**Summary of surface energy, electron affinity and ionisation energy for films that contain nitrogen**

We calculated the surface energy, electron affinity and ionisation energy of 6 films that contain nitrogen with PBE+D3(BJ), using SIESTA 5.4.2, and the results are given below.

\begin{tabular}{lrrrrr}
\hline
crystal & crystal structure & film & surface energy (J/m²) & electron affinity (eV) & ionisation energy (eV) \\
\hline
Sn3N4(0001) & P6\_3/m & 3.4 Å & 0.992 & 4.81 & 5.994 \\
Si3N4(0001) & P6\_3/m & 4.4 Å & 3.283 & 4.68 & 5.800 \\
Al2PN(11-20) & R3m & 6.9 Å & 0.890 & 3.70 & 5.142 \\
MgSnN2(11-20) & R3m & 5.1 Å & 1.682 & 4.73 & 4.844 \\
CaGeN2(110) & I-42d & 3.8 Å & 1.628 & 2.64 & 4.139 \\
LuCuIN(11-20) & P3m1 & 7.4 Å & 1.004 & 2.41 & 3.740 \\
\hline
\end{tabular}

The ionisation energy ranged from 3.740 eV for LuCuIN(11-20) to 5.994 eV for Sn3N4(0001). As a tendency, crystals with a larger electron affinity also showed a higher ionisation energy. One exception was MgSnN2(11-20): its electron affinity was larger than that of Si3N4(0001) (4.73 eV against 4.68 eV), yet its ionisation energy was lower (4.844 eV against 5.800 eV).